Calculated density and elastic constant C12 for crystals that contain nickel

UPET was used to calculate density and elastic constant C12 at the PET-OMat-S level for 9 crystals that contain nickel, and the table reports the values obtained.

```
crystal     structure  density (g/cm³)  C12 (GPa)
Mn2Ni5Pt       P4/mmm             10.4     129.17
Fe2Ni9Pt       P4/mmm             10.2     149.22
NiIrSi2          P4mm              9.9     232.51
Co3NiRu          I4mm              9.6     215.11
Ni6SiGe2          P-6              8.3     140.19
Mn2CoNi        P4/mmm              7.8     147.59
YNi3       Cu3Au type              7.7      91.80
In2Ni3PBr         R3m              7.1      48.40
Sc5NiN6         P-3m1              4.7     521.72
```

The highest elastic constant C12 in the table belongs to Sc5NiN6 (521.72 GPa), the lowest to In2Ni3PBr (48.40 GPa). In this set of crystals, elastic constant C12 shows no clear dependence on density.